Crystals of space group Immm: formation energy and volume per atom

The table lists the formation energy and volume per atom of 8 crystals of space group Immm, as calculated with PET-MAD-S 1.6 in UPET 0.3.1. The mean atomic mass is derived from the formula of each crystal rather than calculated.

| crystal | formation energy (eV/atom) | mean atomic mass (u) | volume per atom (Å³) |
|---|---|---|---|
| TiVSi2 | -0.410 | 39 | 13.601 |
| TiNbSi2 | -0.430 | 49 | 15.107 |
| TiTaSi2 | -0.382 | 71 | 14.981 |
| Hf2TiN3 | -1.933 | 74 | 11.005 |
| Ta3Mo2C5 | -0.403 | 79 | 10.804 |
| AgRu3 | 0.571 | 103 | 14.870 |
| GaIn2Te3 | -0.344 | 114 | 28.670 |
| PtRu2 | 0.026 | 132 | 14.043 |

For AgRu3, a formation energy of 0.571 eV/atom is calculated, which is the highest in the table. The lowest formation energy is that of Hf2TiN3, -1.933 eV/atom. Crystals with a higher mean atomic mass tend to have a higher formation energy as well.

Hf2TiN3 and TiVSi2 go against this. Although the mean atomic mass of Hf2TiN3 (74 u) is higher than that of TiVSi2 (39 u), a lower formation energy is obtained for Hf2TiN3: -1.933 eV/atom against -0.410 eV/atom. The 4 crystals that contain titanium have a mean formation energy of -0.789 eV/atom, the others one of -0.038 eV/atom. No steady trend in formation energy is found down the group in the series TiVSi2 -0.410 eV/atom, TiNbSi2 -0.430 eV/atom, TiTaSi2 -0.382 eV/atom.